Crystals that contain bromine: net spin moments per atom

For 10 crystals that contain bromine, the table reports the net spin moments per atom, computed at the PBE level in GPAW. All calculations start from structures previously relaxed with PBEsol. Mean atomic masses are included for reference. They follow from the formula of each crystal.

```
crystal	net moment per atom (μB)	mean atomic mass (u)
FeBiBr (Pmn2_1)	0.7	114.91
InNiBr3 (Pnma)	0.4	82.64
Rb3CrBr6 (I4/mmm)	0.3	78.78
VMnAs2Br2 (Pm)	0.7	69.26
Ba2Fe4P3Br3 (Amm2)	0.9	69.22
VAsBr (Cmmm)	0.0	68.59
Fe2AsBr (P-6m2)	0.9	66.63
LiVBr4 (I4_1md)	0.3	62.92
RbKCu2Br3Cl3 (Cm)	0.0	59.77
Mn2PBr (P3m1)	1.8	55.19
```

No systematic connection between the net spin moment per atom and the mean atomic mass is apparent in these data. These calculations do not indicate which of the crystals can actually be made. Some of the entries exist only on paper.